**Calculated maximum atomic spin moment and degree of spin polarisation near the Fermi level of crystals of space group Cmmm**

The values in the table are not measured but calculated: maximum atomic spin moment and degree of spin polarisation near the Fermi level for 11 crystals of space group Cmmm, obtained with PBEsol in GPAW.

```
crystal,max. spin moment of an atom (μB),degree of spin polarisation (%)
FeCuCl4,3.56,7
Mn3Co2Ni,3.00,58
FeNi7,2.72,72
Mn4Zn5Ni,2.65,60
Fe3Cu,2.23,5
CoPb3S4,2.01,59
Co2NiPd,1.78,75
Co2NiCu,1.65,72
Co5Ir,1.57,28
Co2RhRu,0.90,0
SrNi2O3,0.32,33
```

Comparing the maximum atomic spin moment and the degree of spin polarisation near the Fermi level column, we find no clear trend between them. Looking down the degree of spin polarisation near the Fermi level column, the largest value belongs to Co2NiPd (75 %) and the smallest to Co2RhRu (0 %). Splitting the table helps: the 6 crystals that contain nickel average 62 % in degree of spin polarisation near the Fermi level, while the others average 20 %.